## Substitution energy and maximum gap near the Fermi level of phosphorus-doped crystals

Using PBE in GPAW, we obtained the substitution energy and maximum gap near the Fermi level of 9 phosphorus-doped crystals. The table shows them.

| crystal | crystal structure | defect | substitution energy (eV) | max. gap near the Fermi level (eV) |
|---|---|---|---|---|
| Zn4SeS3 | Amm2 | P-doped, cell of 32 atoms | 2.0 | 1.45 |
| SrHfCO | R3m | P-doped, cell of 28 atoms | 4.9 | 0.72 |
| Zn2TeSe | P3m1 | P-doped, cell of 36 atoms | 1.6 | 0.66 |
| ZnSe | I-4m2 | P-doped, −1% biaxial strain in the (001) plane, cell of 32 atoms | 1.8 | 1.19 |
| CdHgS2 | P3m1 | P-doped, cell of 36 atoms | 1.6 | 0.23 |
| KBiTe2 | R-3m | P-doped, −0.8% biaxial strain in the (0001) plane, cell of 28 atoms | 1.9 | 1.05 |
| BaSrTi2O6 | P4mm | P-doped, cell of 40 atoms | 7.4 | 0.96 |
| Mg4Te2SeS | Pm | P-doped, cell of 32 atoms | 2.6 | 1.61 |
| GeO2 | P4_2/mnm | P-doped, cell of 24 atoms | 6.4 | 0.42 |

The mean substitution energy is 6.2 eV among the 3 crystals that contain oxygen and 1.9 eV among the remaining ones. In this table, maximum gap near the Fermi level and substitution energy show no clear relation.

The energies are for neutral defects. Atoms are taken from or given to the pure elements.